Here are 6 zirconium-doped crystals, with their distance to the site's neighbours, change in volume per atom and gap between filled and empty levels as calculated with rVV10 using the unnamed plane-wave code.

| crystal | crystal structure | defect | mean distance to neighbours (Å) | change in volume (%) | gap between filled and empty levels (eV) |
|---|---|---|---|---|---|
| WS2 | P6_3/mmc | Zr-doped, cell of 24 atoms | 2.53 | 2.154 | 0.000 |
| MoSe2 | P6_3/mmc | Zr-doped, cell of 24 atoms | 2.66 | 1.974 | 0.000 |
| TiSnSeS3 | P3m1 | Zr-doped, cell of 36 atoms | 2.65 | 1.129 | 0.043 |
| SnS2 | CdI2 type | Zr-doped, cell of 27 atoms | 2.62 | 0.335 | 0.668 |
| HfS3 | P2_1/m | Zr-doped, cell of 48 atoms | 2.67 | 0.161 | 1.168 |
| SnSe2 | CdI2 type | Zr-doped, cell of 27 atoms | 2.75 | -0.091 | 0.000 |

Where the change in volume per atom is larger, the distance to the site's neighbours is mostly smaller. The tendency has exceptions, among them Zr-doped MoSe2 and Zr-doped SnS2. Although the change in volume per atom of Zr-doped MoSe2 is larger, at 1.974 % against 0.335 %, its distance to the site's neighbours is larger: 2.66 Å against 2.62 Å.